Calculated density and bulk modulus for crystals that contain thallium

The table lists density and bulk modulus for 7 crystals that contain thallium. All values were calculated with MACE-MPA-0 in MACE 0.3.16.

| crystal | structure | density (g/cm³) | bulk modulus (GPa) |
|---|---|---|---|
| YTl3 | Cu3Au type | 10.683 | 48.2 |
| YTlO3 | R32 | 7.546 | 127.7 |
| Sc3TlN | Pm-3m | 6.493 | 101.3 |
| GaTlAsP | I-4m2 | 6.149 | 57.8 |
| Tl2ICl | P4/mmm | 5.772 | 14.9 |
| Na3TlTe3 | Pm-3m | 4.259 | 22.7 |
| Cs4TlCl5 | I4 | 3.583 | 12.1 |

YTlO3 has the highest bulk modulus, at 127.7 GPa. Cs4TlCl5 has the lowest, at 12.1 GPa. As a rule, a higher density comes with a higher bulk modulus. The rule is not strict. The tendency does not hold for YTl3 and Sc3TlN. The density is 10.683 g/cm³ for YTl3 and 6.493 g/cm³ for Sc3TlN. The bulk modulus is 48.2 GPa for YTl3 and 101.3 GPa for Sc3TlN, so lower for YTl3.